**Results for crystals of space group P3m1 that contain sulfur: density and lattice parameter a**

The following table contains calculated values of the density and lattice parameter a for 7 crystals of space group P3m1 that contain sulfur. The calculations were performed in CP2K 2026.2 with rev-vdW-DF2. The mean atomic mass listed in the table is obtained from the formula and not from the calculations.

| crystal | density (g/cm³) | a (Å) | mean atomic mass (u) |
|---|---|---|---|
| Re4Te5S3 | 9.3 | 3.3388 | 123.3 |
| W2Se3S | 8.7 | 3.2780 | 106.1 |
| ReWTeS3 | 8.2 | 3.3252 | 99.0 |
| SnTeS | 5.5 | 3.9666 | 92.8 |
| Sn4Se7S | 5.5 | 3.9031 | 88.3 |
| TaSnSe2S2 | 6.4 | 3.5442 | 87.0 |
| ScCuS2 | 4.0 | 3.7304 | 43.2 |

Of the crystals in the table, Re4Te5S3 has the highest density, at 9.3 g/cm³, and ScCuS2 has the lowest, at 4.0 g/cm³. In general, crystals with a higher density also have a higher mean atomic mass, although the relation is not strict. The tendency is not followed by TaSnSe2S2 and SnTeS. Here TaSnSe2S2 has the higher density, 6.4 g/cm³ compared with 5.5 g/cm³, while its mean atomic mass of 87.0 u is lower than the value of 92.8 u for SnTeS. SnTeS is less dense than TaSnSe2S2 although its atoms are heavier. The reason is that they take up more room, with a volume per atom of 27.9 Å³ against 22.4 Å³. For the 3 crystals in the table that contain tin, the mean density amounts to 5.8 g/cm³. The remaining crystals average 7.5 g/cm³.